The table lists volume per atom and Debye temperature for 11 crystals of two elements. All values were calculated with r2SCAN in GPAW.

| crystal | structure | volume per atom (Å³) | elastic Debye temperature (K) |
|---|---|---|---|
| BAs | zinc blende | 13.704 | 701.99 |
| SnC | zinc blende | 15.986 | 486.90 |
| TiGa | P4/mmm | 15.486 | 468.21 |
| HfB | rock salt | 14.138 | 396.96 |
| ScRu | CsCl type | 16.346 | 361.08 |
| Ta3Fe | Fm-3m | 15.981 | 279.37 |
| InAs | zinc blende | 28.413 | 249.91 |
| ZnTe | zinc blende | 28.335 | 232.98 |
| BaSe | rock salt | 36.910 | 217.15 |
| LiBi | P4/mmm | 24.024 | 158.60 |
| AgBr | rock salt | 24.283 | 146.08 |

Crystals with a higher Debye temperature mostly have a smaller volume per atom. The trend is not strict. InAs goes against this. Its Debye temperature is higher than that of LiBi, 249.91 K against 158.60 K. Yet its volume per atom is larger: 28.413 Å³ against 24.024 Å³. Look also at SnC and HfB. With 486.90 K, SnC has the higher Debye temperature of the two, while HfB has 396.96 K. In volume per atom, though, SnC comes out larger, with 15.986 Å³ against 14.138 Å³ for HfB.